# Results for crystals of two elements: minimum optical phonon frequency, density and maximum zone-centre phonon frequency without LO shift

I computed the minimum optical phonon frequency, density and maximum zone-centre phonon frequency without LO shift of 14 crystals of two elements at the MACE-MPA-0 level with MACE 0.3.16, and the table below summarizes the values.

```
crystal     structure  min. optical phonon at Γ (cm⁻¹)  density (g/cm³)  max. phonon at Γ, no LO shift (cm⁻¹)
La7Co3         P6_3mc                            12.19             6.86                                   125
Ge4Pb           I-4m2                            34.90             6.21                                   241
Ta3Sn           Pm-3n                            60.10            14.78                                   134
Ge5Sn           P-62m                            65.18             5.28                                   256
ThB6            Pm-3m                           130.84             7.13                                  1335
Al5Co            R-3c                           -26.24             3.71                                   346
Ni3Pd4           R-3m                            47.53            10.44                                   261
RhRu             R-3m                           105.44            12.04                                   182
Ir3Mo7           P3m1                           -63.44            13.59                                   186
Na2Pt        P6_3/mmc                           -35.92             6.21                                   216
Li2Se    antifluorite                           274.34             2.79                                   340
SrGa2          P6/mmm                            85.54             4.82                                   186
HfTa2     cubic Laves                            61.76            14.98                                   129
ReW3             Immm                            99.58            19.50                                   187
```

I could not identify a clear trend linking the minimum optical phonon frequencies to the maximum zone-centre phonon frequencies without LO shift in this set. A negative frequency in the table below marks an imaginary mode, which means the structure is unstable in the form considered here.